A table of crystals of the WC type and their lattice parameter c, transverse speed of sound, c-axis product of resistivity and mean free path and basal-plane Drude plasma energy

The table lists 7 crystals of the WC type. For each one it gives the lattice parameter c, transverse speed of sound, c-axis product of resistivity and mean free path and basal-plane Drude plasma energy. All values were calculated with PBE in VASP 6.6.1.

| crystal | c (Å) | transverse speed of sound (km/s) | c-axis product of resistivity and mean free path (×10⁻¹⁶ Ω m²) | basal-plane Drude plasma energy (eV) |
|---|---|---|---|---|
| NbN | 2.8810 | 5.1 | 80.869 | 1.6 |
| MoSb | 3.6025 | 2.8 | 14.364 | 4.1 |
| MoP | 3.1945 | 4.3 | 9.063 | 5.1 |
| CoCu | 4.2586 | 2.7 | 9.499 | 6.7 |
| MoN | 2.8518 | 4.4 | 4.650 | 7.1 |
| WN | 2.9144 | 3.2 | 4.983 | 8.1 |
| CdAg | 4.7893 | 1.5 | 9.761 | 8.8 |

In most cases, the crystal with the larger lattice parameter c has the lower transverse speed of sound. The tendency does not hold for NbN and MoN. With 2.8810 Å against 2.8518 Å, NbN has the larger lattice parameter c, but with 5.1 km/s against 4.4 km/s, its transverse speed of sound is higher.